This table records the calculated electron affinity, ionisation energy and band gap for 8 films that contain germanium. All calculations were done with PBEsol in CP2K 2026.2. All structures used here had first been relaxed with PBE.

<table>
<tr><th>crystal</th><th>crystal structure</th><th>film</th><th>electron affinity (eV)</th><th>ionisation energy (eV)</th><th>band gap (eV)</th></tr>
<tr><td>Si2Ge3Sn(11-20)</td><td>P3m1</td><td>6.1 Å, H-capped</td><td>3.1</td><td>4.4</td><td>1.341</td></tr>
<tr><td>Si4GeSn(100)</td><td>Imm2</td><td>4.0 Å, H-capped</td><td>3.3</td><td>4.8</td><td>1.463</td></tr>
<tr><td>Ge3Sn(11-20)</td><td>R3m</td><td>4.2 Å, H-capped</td><td>3.4</td><td>4.9</td><td>1.515</td></tr>
<tr><td>Sc2GeTe4(100)</td><td>I-4m2</td><td>5.9 Å</td><td>4.4</td><td>5.1</td><td>0.752</td></tr>
<tr><td>ZnGeN2(11-20)</td><td>P3m1</td><td>4.8 Å</td><td>5.2</td><td>5.7</td><td>0.441</td></tr>
<tr><td>Si2GeN4(010)</td><td>P2_1/m</td><td>4.5 Å</td><td>5.5</td><td>6.1</td><td>0.581</td></tr>
<tr><td>SiGeO4(010)</td><td>Cc</td><td>8.9 Å</td><td>5.7</td><td>6.9</td><td>1.260</td></tr>
<tr><td>HfGeO4(010)</td><td>Cmmm</td><td>10.0 Å</td><td>6.4</td><td>7.1</td><td>0.670</td></tr>
</table>

Ranking the crystals by electron affinity and by ionisation energy gave the same sequence, with no exceptions. Among the crystals in the table, 3 contain tin. Their mean ionisation energy came to 4.7 eV, while the remaining crystals averaged 6.2 eV.